**Films with (10-10) faces: mean nearest-neighbour distance, surface energy and work function**

The table lists 12 films with (10-10) faces. For each one it gives the mean nearest-neighbour distance, surface energy and work function. All values were calculated with PBEsol in VASP 6.6.1.

<table>
<tr><th>crystal</th><th>crystal structure</th><th>film</th><th>mean nearest-neighbour distance (Å)</th><th>surface energy (J/m²)</th><th>work function (eV)</th></tr>
<tr><td>TiTaC2(10-10)</td><td>R-3m</td><td>5.4 Å</td><td>2.013</td><td>4.18</td><td>4.251</td></tr>
<tr><td>Os(10-10)</td><td>hcp</td><td>7.1 Å</td><td>2.635</td><td>3.81</td><td>5.309</td></tr>
<tr><td>Re2N(10-10)</td><td>P6_3/mmc</td><td>9.8 Å</td><td>2.126</td><td>3.06</td><td>5.351</td></tr>
<tr><td>ScInN2(10-10)</td><td>R-3m</td><td>5.6 Å</td><td>2.083</td><td>2.58</td><td>4.641</td></tr>
<tr><td>VP(10-10)</td><td>NiAs type</td><td>10.7 Å</td><td>2.332</td><td>1.91</td><td>4.807</td></tr>
<tr><td>Pd(10-10)</td><td>hcp</td><td>11.8 Å</td><td>2.681</td><td>1.70</td><td>5.325</td></tr>
<tr><td>NiAg(10-10)</td><td>R-3m</td><td>3.9 Å</td><td>2.458</td><td>1.56</td><td>4.888</td></tr>
<tr><td>Ag(10-10)</td><td>hcp</td><td>12.4 Å</td><td>2.826</td><td>1.02</td><td>4.541</td></tr>
<tr><td>Y(10-10)</td><td>hcp</td><td>6.2 Å</td><td>3.345</td><td>1.01</td><td>3.273</td></tr>
<tr><td>NiTe2(10-10)</td><td>CdI2 type</td><td>6.7 Å</td><td>2.491</td><td>0.53</td><td>4.948</td></tr>
<tr><td>BaMg2(10-10)</td><td>P6_3/mmc</td><td>5.7 Å</td><td>3.264</td><td>0.52</td><td>2.497</td></tr>
<tr><td>LiSbTe2(10-10)</td><td>P-3m1</td><td>3.7 Å</td><td>2.919</td><td>0.46</td><td>5.081</td></tr>
</table>

Of all crystals in the table, Y(10-10) has the largest mean nearest-neighbour distance (3.345 Å). TiTaC2(10-10) has the smallest mean nearest-neighbour distance (2.013 Å). Compare the surface energy and mean nearest-neighbour distance columns. Mostly, where the surface energy is higher, the mean nearest-neighbour distance is smaller. Compare Os(10-10) (surface energy 3.81 J/m², mean nearest-neighbour distance 2.635 Å) with VP(10-10) (surface energy 1.91 J/m², mean nearest-neighbour distance 2.332 Å). Os(10-10) has the higher surface energy, yet the larger mean nearest-neighbour distance. The surface energy of NiTe2(10-10) is 0.53 J/m². That of BaMg2(10-10) is 0.52 J/m², almost the same. Still, their mean nearest-neighbour distance values differ clearly: 2.491 Å and 3.264 Å.